# Calculated Debye temperature, elastic constant C33 and volume per atom of crystals of space group I-4

For this exercise I calculated the Debye temperature, elastic constant C33 and volume per atom of 9 crystals of space group I-4 with PET-MAD-S 1.6, running UPET, and collected the results in the table below. The mean atomic mass column is taken from the formula, not from the calculations.

```
crystal     elastic Debye temperature (K)  C33 (GPa)  mean atomic mass (u)  volume per atom (Å³)
NaInW2O8                           254.60     134.61                 52.79                  12.0
CuAgHgGeS4                         228.65      73.27                 71.61                  21.5
LiAl2AgS4                          329.57      71.68                 37.13                  20.6
ZnAg2SiS4                          226.12      69.61                 54.68                  20.8
LiAl2AgSe4                         249.39      60.04                 60.58                  23.9
MgCu2SnTe4                         189.83      57.61                 97.56                  30.0
MgTiCu2Te4                         161.24      56.99                 88.71                  28.7
LiAl2AgTe4                         199.34      49.33                 84.90                  30.2
Hg5Te4Se                           126.85      47.07                159.23                  34.3
```

As a rule, where the mean atomic mass is higher, the Debye temperature is lower. Among the exceptions I count CuAgHgGeS4 and ZnAg2SiS4. Here the crystal with the higher mean atomic mass, CuAgHgGeS4 (71.61 u against 54.68 u), has the higher Debye temperature (228.65 K against 226.12 K). The 4 crystals that contain tellurium have a mean Debye temperature of 169.31 K. For the others the mean is 257.67 K.